Calculated formation energy, volume per atom and net spin moment per atom for crystals that contain nickel

For 7 crystals that contain nickel, formation energy, volume per atom and net spin moment per atom were calculated with PBE in VASP and are given in the table.

```
crystal       structure  formation energy (eV/atom)  volume per atom (Å³)  net moment per atom (μB)
Sc6Zn8Al8Ni7      Fm-3m                      -0.504                  15.2                      0.00
Co4Ni2W6C         Fd-3m                      -0.062                  12.4                      0.00
YGa8Ni4          I4/mmm                      -0.428                  14.7                      0.00
Nb6Ni16SiGe6      Fm-3m                      -0.410                  12.9                      0.00
Zr3NiGe3           C2/m                      -0.804                  17.6                      0.00
La2MgNi9            R3m                      -0.296                  14.5                      0.13
FeNi2Pb2           Pnma                       0.237                  17.1                      0.56
```

In most pairs of crystals, the one with the larger net spin moment per atom also had the higher formation energy. The comparison of La2MgNi9 with Co4Ni2W6C ran the other way. With 0.13 μB against 0.00 μB, La2MgNi9 had the larger net spin moment per atom, yet its formation energy of -0.296 eV/atom was lower than the -0.062 eV/atom of Co4Ni2W6C. In formation energy, the table spanned -0.804 eV/atom (Zr3NiGe3) to 0.237 eV/atom (FeNi2Pb2).